## Calculated density of states near the Fermi level, volume per atom and density for crystals of space group R-3m that contain carbon

Below you will find 10 crystals of space group R-3m that contain carbon. Their density of states near the Fermi level, volume per atom and density were calculated with rev-vdW-DF2, and CP2K 2026.2 was the program used. The mean atomic mass in the table is not a calculated result. It follows directly from the chemical formula.

| crystal | DOS within 0.2 eV of the Fermi level (states/eV per atom) | volume per atom (Å³) | mean atomic mass (u) | density (g/cm³) |
|---|---|---|---|---|
| Ti2CN | 0.332 | 9.76 | 30.44 | 5.178 |
| ZrTiC2 | 0.153 | 11.49 | 40.78 | 5.894 |
| Ti2V2WC5 | 0.357 | 9.67 | 44.15 | 7.583 |
| Nb2V2WC5 | 0.525 | 10.21 | 53.16 | 8.648 |
| V2WMo2C5 | 0.510 | 9.87 | 53.77 | 9.045 |
| ZrHfC2 | 0.141 | 12.57 | 73.43 | 9.702 |
| Zr2Hf2CN3 | 0.298 | 11.97 | 74.18 | 10.294 |
| TaVC2 | 0.411 | 10.06 | 63.98 | 10.560 |
| Hf2V2WC5 | 0.326 | 10.53 | 70.28 | 11.079 |
| HfTaC2 | 0.275 | 11.57 | 95.87 | 13.757 |

Looking down the column, HfTaC2 has the highest density in the table (13.757 g/cm³), while Ti2CN has the lowest (5.178 g/cm³). One trend stands out: when the density is higher, the mean atomic mass is in most cases higher too. Looking closely, TaVC2 and ZrHfC2 do not fit the pattern. The density is 10.560 g/cm³ for TaVC2 and 9.702 g/cm³ for ZrHfC2, while the mean atomic mass is 63.98 u for TaVC2 and 73.43 u for ZrHfC2, so the mean atomic mass of TaVC2 is lower. The atoms of ZrHfC2 are heavier, yet ZrHfC2 is the less dense of the two. The reason is that they take up more room: 12.57 Å³ per atom against 10.06 Å³ for TaVC2. Density is mean atomic mass divided by volume per atom, so the extra volume more than makes up for the extra mass. Another counterexample comes from Hf2V2WC5 and Zr2Hf2CN3. If you look at the density, Hf2V2WC5 has the higher value (11.079 g/cm³ against 10.294 g/cm³). Now look at the mean atomic mass. Here Hf2V2WC5 has 70.28 u and Zr2Hf2CN3 has 74.18 u, so the mean atomic mass of Hf2V2WC5 is lower than that of Zr2Hf2CN3. Compare the volumes per atom: 11.97 Å³ for Zr2Hf2CN3 and 10.53 Å³ for Hf2V2WC5. This explains why Zr2Hf2CN3 is the less dense crystal even though its atoms are heavier, because density is mean atomic mass divided by volume per atom. The 3 crystals that contain titanium have a mean density of 6.218 g/cm³. For the others, the mean is 10.441 g/cm³.

These results do not tell us which of the crystals can be made. Some of them have only ever existed on paper.